This memo covers 13 point defects in crystals that contain tungsten. Their density of states near the Fermi level and substitution energy come from PBEsol calculations run in VASP 6.6.1 and are given in the table that follows.

| crystal | crystal structure | defect | DOS within 0.4 eV of the Fermi level (states/eV per atom) | substitution energy (eV) |
|---|---|---|---|---|
| W3Mo2N5 | Cm | Ta-doped, cell of 30 atoms | 0.50 | −2.12 |
| W2C | P-31m | N-doped, cell of 27 atoms | 0.56 | −0.33 |
| WMo3N4 | P-6m2 | O-doped, cell of 32 atoms | 0.42 | −0.09 |
| ReW6 | C2/m | Cr-doped, cell of 28 atoms | 0.63 | 0.00 |
| WN | wurtzite | P-doped, cell of 36 atoms | 0.54 | 0.10 |
| W3Mo4 | R3m | Cr-doped, cell of 28 atoms | 0.59 | 0.34 |
| Ta2W2Mo | R3m | Ti-doped, cell of 35 atoms | 0.59 | 0.38 |
| WP | WC type | B-doped, cell of 36 atoms | 0.40 | 0.47 |
| W2MoSi4Ge2 | Cm | Ga-doped, cell of 27 atoms | 0.20 | 0.55 |
| Hf4WC5 | R-3m | Ta-doped, cell of 30 atoms | 0.19 | 0.73 |
| TaW3C4 | Pmm2 | B-doped, cell of 32 atoms | 0.39 | 1.08 |
| WSi2 | I4/mmm | Ni-doped, cell of 27 atoms | 0.32 | 1.43 |
| TiW2CN2 | P-6m2 | Bi-doped, cell of 24 atoms | 0.34 | 7.88 |

The highest substitution energy in the table belongs to Bi-doped TiW2CN2, and the lowest substitution energy belongs to Ta-doped W3Mo2N5. The table shows an inverse tendency between substitution energy and density of states near the Fermi level. A higher substitution energy mostly comes with a lower density of states near the Fermi level. When Ti-doped Ta2W2Mo and O-doped WMo3N4 are compared, the tendency is reversed: Ti-doped Ta2W2Mo has the higher substitution energy, 0.38 eV against −0.09 eV, yet its density of states near the Fermi level is higher, 0.59 states/eV per atom against 0.42 states/eV per atom. Averaged over the 4 crystals that contain carbon, the substitution energy is 2.34 eV, compared with 0.12 eV for the remaining crystals.